**Shear modulus, elastic constant C12 and Debye temperature of crystals of two elements**

Here are 16 crystals of two elements. The columns show shear modulus, elastic constant C12 and Debye temperature. These are calculated values. The method is PET-OMat-S, and the program is UPET.

```
crystal    structure  shear modulus (GPa)  C12 (GPa)  elastic Debye temperature (K)
Cd3Sb2         Pn-3m                 2.45         39                             68
CuBr     zinc blende                12.45         40                            183
YSn3      Cu3Au type                15.61         49                            168
Cu3Se2          P4mm                18.29         47                            214
HgTe       rock salt                18.83         35                            154
HgP2        P4_32_12                28.17         37                            248
ZnS           P6_3mc                34.49         53                            358
Cu2Ag    cubic Laves                39.33         94                            285
Pd2Pt7         P-31m                40.42        198                            199
Si9Ge            R3m                58.91         46                            570
Ta2Mo          P-3m1                60.16        179                            263
ScNi2    cubic Laves                64.89        111                            437
Mn3Fe13       P4/mmm                82.66        115                            469
Ge5C3          P-43m                88.90         80                            534
Ni4W            I4/m                90.00        157                            404
CoNi2      CdI2 type                98.06        130                            494
```

The Debye temperature tends to follow the shear modulus. Crystals whose shear modulus is higher mostly have a Debye temperature that is higher. Not every pair fits. Ni4W has the higher shear modulus, 90.00 GPa compared with 58.91 GPa for Si9Ge. Its Debye temperature, 404 K, is lower than the 570 K of Si9Ge. Averages help here. The 3 crystals that contain nickel reach a mean shear modulus of 84.32 GPa. The rest give a mean of 38.51 GPa. The top value of the shear modulus belongs to CoNi2: 98.06 GPa. The bottom value belongs to Cd3Sb2: 2.45 GPa.